## Oxygen vacancies: defect formation energy, maximum shift of a host atom and outward shift of the neighbours

Computed with SevenNet-l3i5+D3(BJ) (SevenNet): defect formation energy, maximum shift of a host atom and outward shift of the neighbours for 13 oxygen vacancies.

| crystal | crystal structure | defect | defect formation energy (eV) | max. shift of a host atom (Å) | mean outward shift of neighbours (Å) |
|---|---|---|---|---|---|
| SrTiO3 | cubic perovskite | O vacancy, cell of 39 atoms | 5.22 | 0.12 | 0.08 |
| GeO2 | P4_2/mnm | O vacancy, cell of 47 atoms | 4.44 | 0.21 | 0.06 |
| LaTaO4 | P2_1/c | O vacancy (site 4 of 4), cell of 23 atoms | 6.48 | 0.23 | -0.03 |
| GeSn3O8 | P2/m | O vacancy (site 2 of 4), cell of 23 atoms | 4.14 | 0.25 | 0.02 |
| Mg2ZnCdO4 | Pmm2 | O vacancy (site 2 of 4), cell of 31 atoms | 5.20 | 0.34 | -0.02 |
| SiO2 | Cm | O vacancy (site 13 of 14), cell of 35 atoms | 5.54 | 0.34 | -0.31 |
| HfSiO4 | F-43m | O vacancy, cell of 23 atoms | 5.91 | 0.34 | -0.34 |
| Zn3CdO4 | P3m1 | O vacancy (site 1 of 4), cell of 31 atoms | 4.17 | 0.37 | -0.16 |
| SiGeO4 | P-42_1m | O vacancy (next to 1 Ge and 2 Si), cell of 23 atoms | 5.02 | 0.41 | -0.01 |
| AlGaIn2O6 | Cm | O vacancy (next to 3 In), cell of 29 atoms | 2.61 | 0.50 | -0.36 |
| In2Si2O7 | C2/m | O vacancy (site 1 of 3), cell of 32 atoms | 5.18 | 0.63 | 0.02 |
| Ta3NbO10 | Pm | O vacancy (site 7 of 10), cell of 27 atoms | 5.29 | 0.68 | 0.68 |
| ZrTiPb2O6 | Cm | O vacancy (next to 1 Ti and 1 Zr), cell of 29 atoms | 5.20 | 0.68 | 0.01 |

The defect formation energy ranges from 2.61 eV for the O vacancy in AlGaIn2O6 to 6.48 eV for the O vacancy in LaTaO4. I see no consistent link between the defect formation energy and the maximum shift of a host atom in these data. The O vacancy in SrTiO3 and the O vacancy in In2Si2O7 have nearly the same defect formation energy (5.22 eV, 5.18 eV) but clearly different maximum shift of a host atom: 0.12 Å vs 0.63 Å. All defects are in the neutral state, with energies referenced to the pure elements as the source and sink of atoms.